## Calculated maximum gap near the Fermi level and distance to the site's neighbours for point defects in crystals that contain oxygen

What follows is a table of maximum gap near the Fermi level and distance to the site's neighbours for 9 point defects in crystals that contain oxygen, computed with PBE in Quantum ESPRESSO.

```
crystal    crystal structure                                                             defect  max. gap near the Fermi level (eV)  mean distance to neighbours (Å)
Hf3TiO8                P-43m                                         Si-doped, cell of 48 atoms                                3.38                             1.69
ZrHf2TiO8              I-42m                                         Sc-doped, cell of 48 atoms                                3.34                             2.25
KTaO3                 P4/mmm  Cl-doped, −1% biaxial strain in the (001) plane, cell of 30 atoms                                2.33                             2.30
BaCaTi2O6               Pmm2                                         Pb-doped, cell of 40 atoms                                2.11                             2.49
Nb2O5                   C2/c                                          N-doped, cell of 28 atoms                                1.37                             1.91
NaCoO2                  R-3m                                                           7.14% Cl                                0.61                             2.23
Zn3CdO4                 P3m1                                         Li-doped, cell of 32 atoms                                0.60                             2.03
ZnO                rock salt                                          F-doped, cell of 32 atoms                                0.42                             2.28
CrCuGe2O6                 R3                                         Ti-doped, cell of 40 atoms                                0.35                             2.05
```

The distance to the site's neighbours is largest for Pb-doped BaCaTi2O6 (2.49 Å) and smallest for Si-doped Hf3TiO8 (1.69 Å). There is no clear pattern linking the distance to the site's neighbours to the maximum gap near the Fermi level in these data.